## Films that contain tellurium: electron affinity, ionisation energy and minimum direct gap

Here are 11 films that contain tellurium with their electron affinity, ionisation energy and minimum direct gap, all calculated with LAK in VASP. Before these calculations, PBEsol serves to relax the crystal structures.

| crystal | crystal structure | film | electron affinity (eV) | ionisation energy (eV) | minimum direct gap (eV) |
|---|---|---|---|---|---|
| Mg2TeSe(11-20) | – | 9 Å, Se at the surface | 2.94 | 6.433 | 3.50 |
| MgTe(10-10) | wurtzite | 11.9 Å | 2.88 | 6.116 | 3.24 |
| CaMgTe2(11-20) | P3m1 | 9.5 Å | 2.64 | 5.687 | 3.06 |
| BeTe(110) | zinc blende | 7.9 Å | 3.12 | 5.471 | 2.90 |
| CdPbTeSe(11-20) | P3m1 | 11.6 Å | 3.46 | 4.965 | 1.78 |
| Cd2Hg3Te4Se(100) | Imm2 | 4.6 Å | 3.57 | 5.274 | 1.70 |
| CaTe(110) | rock salt | 6.7 Å | 2.94 | 4.128 | 1.19 |
| RbHfAgTe3(001) | P2_1/m | 10.0 Å | 4.02 | 5.120 | 1.10 |
| GaTlTe2(101) | I4/mcm | 5.3 Å | 3.88 | 4.964 | 1.09 |
| Hg2TeSe(110) | – | 9 Å, Te at the surface | 4.08 | 4.847 | 0.77 |
| GeSnTe2(010) | Cm | 8.6 Å | 3.81 | 4.426 | 0.69 |

The electron affinity ranges from 2.64 eV for CaMgTe2(11-20) up to 4.08 eV for Hg2TeSe(110). I see a tendency for the electron affinity to be smaller in crystals whose minimum direct gap is larger. Compare Mg2TeSe(11-20) with CaMgTe2(11-20). The minimum direct gap is 3.50 eV for Mg2TeSe(11-20) and 3.06 eV for CaMgTe2(11-20). The electron affinity is 2.94 eV and 2.64 eV. So Mg2TeSe(11-20) has the larger minimum direct gap and yet the larger electron affinity. Of the crystals in the table, 3 contain magnesium. Their mean electron affinity is 2.82 eV, against 3.61 eV for the others.